## Computed distance to the site's neighbours, substitution energy and change in volume per atom of point defects in crystals that contain sulfur

Using the unnamed code at the r2SCAN+SOC level, we obtain the distance to the site's neighbours, substitution energy and change in volume per atom of 9 point defects in crystals that contain sulfur, listed in the table.

| crystal | crystal structure | defect | mean distance to neighbours (Å) | substitution energy (eV) | change in volume (%) |
|---|---|---|---|---|---|
| CuSbS2 | Pnma | C-doped, cell of 32 atoms | 2.0256 | 4.242 | -1.78 |
| CdCu2GeS4 | Pmn2_1 | Bi-doped, cell of 32 atoms | 2.6279 | 1.812 | 3.44 |
| Cu2ZnSnS4 | I-4 | Ga-doped, cell of 40 atoms | 2.3114 | 1.248 | 2.27 |
| NbCu3S4 | P-43m | Ir-doped, cell of 32 atoms | 2.2617 | 4.867 | 0.22 |
| NbS | NiAs type | Te-doped, cell of 36 atoms | 2.8058 | 2.441 | 2.80 |
| CdS | zinc blende | Re-doped, cell of 32 atoms | 2.2927 | 4.348 | -0.69 |
| PaSO | half-Heusler | N-doped, cell of 24 atoms | 2.2465 | -3.187 | -1.57 |
| TiS | NiAs type | V-doped, cell of 36 atoms | 2.4501 | 1.192 | -0.58 |
| NaLuS2 | R-3m | Cd-doped, cell of 28 atoms | 2.8469 | 3.034 | -0.31 |

Crystals with a larger change in volume per atom mostly have a larger distance to the site's neighbours as well. Bi-doped CdCu2GeS4 departs from this tendency. Its change in volume per atom is larger than that of Cd-doped NaLuS2 (3.44 % against -0.31 %), but its distance to the site's neighbours is smaller (2.6279 Å against 2.8469 Å). A further exception appears for Ir-doped NbCu3S4 and V-doped TiS. Although Ir-doped NbCu3S4 has the larger change in volume per atom, with 0.22 % against -0.58 % for V-doped TiS, the calculation gives Ir-doped NbCu3S4 a distance to the site's neighbours of 2.2617 Å, which is smaller than the 2.4501 Å of V-doped TiS. All defects carry no charge. Their energies assume that atoms are exchanged with the pure elements.